The gap between filled and empty levels and maximum atomic spin moment in this table come from PBE calculations in VASP and cover 11 point defects in crystals that contain oxygen. I used structures that had already been relaxed with PBEsol.

```
crystal     crystal structure                                      defect  gap between filled and empty levels (eV)  max. spin moment of an atom (μB)
YCuO2                    R-3m                                      25% Cd                                      0.14                              0.15
In2Ge2O7                 C2/m                  Ga-doped, cell of 33 atoms                                      0.02                              0.29
NaLiNb2O6                  R3                  Hg-doped, cell of 40 atoms                                      0.26                              0.40
YGaO3                     R32                Ga vacancy, cell of 39 atoms                                      0.00                              0.17
ZrO2                   P2_1/c                Zr vacancy, cell of 23 atoms                                      0.00                              0.00
Hf2GeO6                  C222                   B-doped, cell of 36 atoms                                      0.00                              0.18
SiO2                     Ima2                                     6.25% N                                      0.87                              0.53
SiGeO4                     P1  Si vacancy (site 2 of 2), cell of 23 atoms                                      1.07                              0.82
Ba3Ti2SnO9               Cmm2  Ba vacancy (site 2 of 2), cell of 29 atoms                                      0.00                              0.00
GeO2                   rutile                                    12.5% Fe                                      0.57                              1.59
AlGa3O6                    Cm  Ga vacancy (site 3 of 3), cell of 29 atoms                                      0.02                              0.58
```

I see a general tendency for a larger gap between filled and empty levels to go with a larger maximum atomic spin moment. One exception is YCuO2 with 25% Cd: its gap between filled and empty levels is larger than that of B-doped Hf2GeO6 (0.14 eV against 0.00 eV), yet its maximum atomic spin moment is smaller (0.15 μB against 0.18 μB).